Table of Debye temperature, volume per atom and elastic constant C44 for crystals that contain platinum

For 9 crystals that contain platinum I calculated the Debye temperature, volume per atom and elastic constant C44 with LDA in SIESTA. The results are in the table that follows.

```
crystal             elastic Debye temperature (K)  volume per atom (Å³)  C44 (GPa)
PtPb2 (fluorite)                            124.3                 24.83         10
NiPtTe2 (R3m)                               191.9                 20.63         29
LiAlPtSn (F-43m)                            202.0                 15.81         33
PtTe2 (Pa-3)                                206.0                 23.98         34
In4Pt (Im-3m)                               210.1                 24.14         34
PtTe2 (CdI2 type)                           217.2                 24.11         42
Li2AlPt (F-43m)                             340.2                 13.11         72
Ni3Pt (Cu3Au type)                          420.0                 11.29        159
PtW3 (Cu3Au type)                           352.5                 15.14        209
```

Ni3Pt has the highest Debye temperature in the table, at 420.0 K, and PtPb2 the lowest Debye temperature, at 124.3 K. Crystals with a higher Debye temperature tend to have a higher elastic constant C44 as well, though not in every case. An example against the trend: Ni3Pt has a higher Debye temperature than PtW3, 420.0 K compared with 352.5 K, and still a lower elastic constant C44, 159 GPa compared with 209 GPa.